**Ionisation energy, electron affinity and minimum direct gap for a set of films with (001) faces**

For 9 films with (001) faces, we calculated the ionisation energy, electron affinity and minimum direct gap with PBE, using CP2K. The results are collected in the table. Before these calculations, the structures had been relaxed with another method, r2SCAN.

```
crystal       crystal structure    film  ionisation energy (eV)  electron affinity (eV)  minimum direct gap (eV)
YN(001)               rock salt  12.3 Å                   3.167                     3.0                      0.2
SnO2(001)                  Pbcn  10.5 Å                   7.106                     6.6                      0.5
Sc2AlN3(001)               C2/m  17.7 Å                   3.510                     2.9                      0.9
CsI3(001)                  Pnma  15.7 Å                   5.763                     3.9                      1.9
MgC2(001)                I4/mmm   8.4 Å                   6.964                     4.2                      2.8
MgTi2O5(001)               Cmcm   5.0 Å                   6.026                     3.3                      3.1
RbCl(001)             rock salt  13.4 Å                   6.005                     1.2                      4.8
Li2TiF6(001)           P4_2/mnm   4.5 Å                   8.401                     3.7                      4.8
NaBF4(001)                 Cmcm   6.9 Å                   9.226                     1.4                      8.1
```

Of all crystals in the table, NaBF4(001) has the largest minimum direct gap (8.1 eV), and YN(001) has the smallest minimum direct gap (0.2 eV). Crystals with a higher ionisation energy tend to have a larger minimum direct gap as well. One exception is SnO2(001), whose ionisation energy of 7.106 eV is higher than the 6.005 eV of RbCl(001), whilst its minimum direct gap, 0.5 eV, is smaller than 4.8 eV.